The ionisation energy and electron affinity shown here were obtained from r2SCAN calculations in VASP for 6 films that contain cobalt. For the geometry, structures that had previously been relaxed with PBE were used.

| crystal | crystal structure | film | ionisation energy (eV) | electron affinity (eV) |
|---|---|---|---|---|
| VCoSi(110) | – | 12 Å, Si at the surface | 4.5 | 4.412 |
| LiCoO2(11-20) | R-3m | 8.5 Å | 4.7 | 4.433 |
| CoSe2(001) | Pa-3 | 5.8 Å | 5.2 | 4.750 |
| CoIrSiGe(100) | P2_1 | 4.6 Å | 4.9 | 4.822 |
| CoSbS(100) | Pmn2_1 | 3.6 Å | 5.0 | 4.635 |
| CoMoSi(110) | half-Heusler | 7.8 Å | 4.8 | 4.725 |

The electron affinity ranged from 4.412 eV for VCoSi(110) to 4.822 eV for CoIrSiGe(100). When the crystals were compared, those with a higher ionisation energy mostly also had a larger electron affinity. This did not hold for CoSe2(001) and CoIrSiGe(100). The ionisation energy of CoSe2(001) was higher, 5.2 eV against 4.9 eV, yet its electron affinity was smaller, 4.750 eV against 4.822 eV.